Effective electron mass and effective hole mass: calculated values for crystals of three elements

The table lists the effective electron mass and effective hole mass of 11 crystals of three elements, calculated with TPSS in VASP 6.6.1. Structural relaxation preceded the calculations and was done with r2SCAN. The mean atomic mass is obtained from the formula alone and is not an outcome of the calculations.

```
crystal    structure  electron mass (mₑ)  mean atomic mass (u)  hole mass (mₑ)
ScGa5N6         P3m1                0.19                  39.8             0.5
CaCu2O2     I4_1/amd                0.24                  39.8             0.6
LiTaN2          R-3m                0.69                  54.0             0.4
TaSbO5        Pmc2_1                0.51                  54.7             2.1
Hf2GeO6        P-3m1                0.82                  58.4             1.0
ZnSn3S4         P3m1                0.87                  68.7             0.5
Ag3AsS3          R3c                0.45                  70.7             0.6
Ge4Se7S           C2                1.17                  72.9             0.5
Hf3SnS8           P2                0.60                  75.9             0.4
Al2Ga3Sb5         C2                0.05                  87.2             0.1
Sn4Se7S           C2                0.27                  88.3             0.5
```

The effective electron mass ranges from 0.05 mₑ for Al2Ga3Sb5 to 1.17 mₑ for Ge4Se7S. The table shows no clear relation between effective electron mass and effective hole mass.